Results for crystals of space group P-62m that contain lead: formation energies

We calculated the formation energies of 13 crystals of space group P-62m that contain lead with PBEsol, using GPAW. The results are collected in the table. The mean atomic mass in the table was taken from the formula, not calculated.

| crystal | mean atomic mass (u) | formation energy (eV/atom) |
|---|---|---|
| HfFePb | 147.18 | 0.112 |
| YGaPb | 121.94 | -0.443 |
| NbMnPb | 118.35 | 0.456 |
| Hf3Fe3Ge2Pb | 117.27 | -0.359 |
| Zr3Cu4Pb2 | 104.70 | -0.148 |
| Li6PtPb2 | 72.35 | -0.303 |
| Ti3Co3Si2Pb | 64.86 | -0.527 |
| Li6CoPb2 | 57.22 | 0.018 |
| Li6FePb2 | 56.88 | 0.051 |
| Mg5Pb | 54.79 | -0.042 |
| Mg10InPb | 47.09 | -0.044 |
| Mg10ZnPb | 42.97 | -0.012 |
| LiMg10Pb | 38.10 | -0.033 |

The mean atomic mass did not follow the formation energy in any clear way here. Of the crystals in the table, NbMnPb had the highest formation energy (0.456 eV/atom) and Ti3Co3Si2Pb the lowest formation energy (-0.527 eV/atom).